Minimum direct gaps for a set of crystals that contain oxygen

Below are calculated values of the minimum direct gaps for 7 crystals that contain oxygen. The method is HSE06@PBE, and the program is GPAW 26.7.0. Before these calculations, the structures were relaxed with rVV10. Unlike the other columns, the mean atomic mass comes from the formula alone.

| crystal | structure | mean atomic mass (u) | minimum direct gap (eV) |
|---|---|---|---|
| PdPtS4O10 | P-1 | 36.86 | 2.045 |
| PdPtSe4O10 | P-1 | 48.59 | 2.225 |
| MgSn3O4 | P4mm | 55.55 | 2.477 |
| PdPtTe4O10 | P-1 | 60.74 | 1.952 |
| Lu2Ge2O5 | P-3m1 | 63.91 | 1.863 |
| WO2 | P6_3/mmc | 71.95 | 2.194 |
| SnPbO2 | P4mm | 89.48 | 2.539 |

Knowing the mean atomic mass of a crystal here says little about its minimum direct gap. Along PdPtS4O10 2.045 eV, PdPtSe4O10 2.225 eV, PdPtTe4O10 1.952 eV, one element is replaced by the next one down its group. The minimum direct gap follows no steady direction. At the top of the range in minimum direct gap stands SnPbO2, with 2.539 eV. At the bottom stands Lu2Ge2O5, with 1.863 eV. Whether each crystal can be made is not settled by such calculations. Some of them exist only on paper.